Calculations with MACE-MPA-0 in MACE provided the Young's modulus, Poisson's ratio, elastic constant C12 and transverse speed of sound of 8 crystals that contain oxygen, which are presented in the following table.

\begin{tabular}{lrrrrr}
\hline
crystal & structure & Young's modulus (GPa) & Poisson's ratio & C12 (GPa) & transverse speed of sound (km/s) \\
\hline
La2MgHfO6 & R3 & 159.31 & 0.2448 & 111.01 & 2.99 \\
SrPdO2 & P4/mmm & 123.08 & 0.2863 & 118.70 & 2.73 \\
Zn2Al3GaO8 & R-3m & 233.10 & 0.2891 & 121.32 & 4.32 \\
LiLaSn2O6 & P4/mmm & 187.08 & 0.2937 & 72.72 & 3.50 \\
Ba2TaRuO6 & P4/mmm & 185.86 & 0.3015 & 107.75 & 3.04 \\
AlGaCu2O4 & P-3m1 & 168.80 & 0.3139 & 79.47 & 3.42 \\
La2InBiO6 & P-6m2 & 107.35 & 0.3391 & 102.12 & 2.43 \\
ZnCuPb2O6 & R3 & 89.20 & 0.3795 & 133.28 & 1.95 \\
\hline
\end{tabular}

Among the crystals in the table, Zn2Al3GaO8 has the highest Young's modulus, at 233.10 GPa, and ZnCuPb2O6 has the lowest Young's modulus, at 89.20 GPa. For most pairs of crystals in the table, the one with the higher transverse speed of sound also has the higher Young's modulus. An exception is AlGaCu2O4. Its transverse speed of sound (3.42 km/s) is higher than that of Ba2TaRuO6 (3.04 km/s), yet its Young's modulus, 168.80 GPa, is lower than the 185.86 GPa of Ba2TaRuO6.